# Table of point defects in crystals that contain sulfur with their maximum gap near the Fermi level and maximum shift of a host atom

For 8 point defects in crystals that contain sulfur, the table gives maximum gap near the Fermi level and maximum shift of a host atom. Everything in it was computed with PBE+D3(BJ) in GPAW 26.7.0.

| crystal | crystal structure | defect | max. gap near the Fermi level (eV) | max. shift of a host atom (Å) |
|---|---|---|---|---|
| ZnPS3 | C2/m | Zn-on-P antisite, cell of 30 atoms | 0.87 | 0.512 |
| Hf3SnS8 | P-3m1 | Hf vacancy (site 1 of 2), cell of 35 atoms | 0.76 | 0.971 |
| GaS | P6_3/mmc | S vacancy, +1% biaxial strain in the (0001) plane, cell of 31 atoms | 0.50 | 0.184 |
| Sn3Se5S | P3m1 | S-on-Se antisite (site 2 of 5), cell of 36 atoms | 0.52 | 0.037 |
| Ga4TeSeS2 | P3m1 | Te interstitial, cell of 33 atoms | 0.25 | 1.496 |
| Ga8Se5S3 | Cm | S interstitial, cell of 33 atoms | 0.89 | 0.810 |
| WMoSeS3 | P3m1 | S vacancy (site 2 of 6), cell of 35 atoms | 0.46 | 0.050 |
| GaIn3Se3S | P3m1 | S-on-Se antisite (site 3 of 3), cell of 32 atoms | 0.49 | 0.029 |

Comparing the maximum shift of a host atom with the maximum gap near the Fermi level across the table, there is no clear pattern. Of all the crystals listed, the Te interstitial in Ga4TeSeS2 has the largest maximum shift of a host atom and the S-on-Se antisite in GaIn3Se3S the smallest maximum shift of a host atom: 1.496 Å and 0.029 Å, respectively.